The table below lists the volume per atom and formation energy of 11 crystals of space group Pmm2. All values were calculated with PBEsol in VASP 6.6.1. Calculations of this kind did not establish whether all of these crystals could be made, and some of them existed only on paper.

| crystal | volume per atom (Å³) | formation energy (eV/atom) |
|---|---|---|
| Si3Ge2PbC2 | 17.8 | 0.38 |
| AlBSbAs | 20.6 | 0.19 |
| Ta3Nb3Pb2 | 18.7 | 0.15 |
| B4As3N | 11.5 | 0.01 |
| Ni2AgSn | 14.3 | -0.03 |
| In3Ag3Au2 | 18.7 | -0.08 |
| ZrTaSiGe | 17.0 | -0.42 |
| Ca2Zn2S3O | 17.6 | -1.44 |
| Sc3Al2GaN6 | 10.0 | -1.45 |
| NaLiCdSiO4 | 10.9 | -1.82 |
| V2O5 | 10.4 | -2.20 |

Among these crystals, V2O5 had the lowest formation energy (-2.20 eV/atom) and Si3Ge2PbC2 the highest (0.38 eV/atom). The volume per atom and the formation energy tended to rise together: where the volume per atom was larger, the formation energy was usually higher as well. A comparison of Ca2Zn2S3O and B4As3N gave a contrary result: Ca2Zn2S3O had a larger volume per atom (17.6 Å³, against 11.5 Å³ for B4As3N), but its formation energy was lower (-1.44 eV/atom, against 0.01 eV/atom). Among the crystals in the table, 3 contain oxygen. Their mean formation energy was -1.82 eV/atom, while that of the others was -0.16 eV/atom. The volume per atom was almost equal for Si3Ge2PbC2 (17.8 Å³) and Ca2Zn2S3O (17.6 Å³), whereas the formation energy was 0.38 eV/atom for the former and -1.44 eV/atom for the latter.